## Computed lattice parameters a for selected crystals of space group I-42m

The values in the table were not taken from experiment but calculated with Stillinger-Weber in LAMMPS: they gave the lattice parameters a of 9 crystals of space group I-42m. The mean atomic mass in the table was not a result of the calculations but followed directly from the formula.

```
crystal     mean atomic mass (u)  a (Å)
Zn2SeS                     60.45   5.56
Zn4TeSeS2                  66.53   5.68
Zn4TeSe2S                  72.39   5.73
Zn4Te3Se                   90.41   5.99
Hg4TeS3                   128.27   6.00
Cd4TeSeS2                  90.04   6.04
ZnCdHg2Te4                136.17   6.36
Hg4Te3Se                  158.02   6.37
Cd4Te3Se                  113.93   6.37
```

Crystals with a higher mean atomic mass mostly had a larger lattice parameter a as well, though the tendency was not strict. One exception was ZnCdHg2Te4. Its mean atomic mass of 136.17 u was higher than the 113.93 u of Cd4Te3Se, but its lattice parameter a of 6.36 Å was smaller than the 6.37 Å of Cd4Te3Se. Taking only the 5 crystals that contain sulfur, we obtained a mean lattice parameter a of 5.80 Å, compared with 6.27 Å for all others.